Results for crystals with the cubic perovskite structure: degrees of spin polarisation near the Fermi level

We calculated the degrees of spin polarisation near the Fermi level of 8 crystals with the cubic perovskite structure with r2SCAN+rVV10, using VASP, and collect the values below. All crystals entered the calculations in structures previously relaxed with PBEsol. The mean atomic mass column is computed from the chemical formula alone.

```
crystal,degree of spin polarisation (%),mean atomic mass (u)
NdIrO3,76.2,77
NdVO3,99.7,49
VPbSe3,71.5,99
NdCrO3,100.0,49
NdAlO3,100.0,44
VPbO3,99.5,61
NdNiO3,95.2,50
NdMnO3,100.0,49
```

As the mean atomic mass grows, the degree of spin polarisation near the Fermi level tends to fall, though not in every case. VPbO3 and NdNiO3 go against this tendency. VPbO3 has the higher mean atomic mass (61 u against 50 u), yet its degree of spin polarisation near the Fermi level, 99.5 %, is higher than that of NdNiO3, 95.2 %.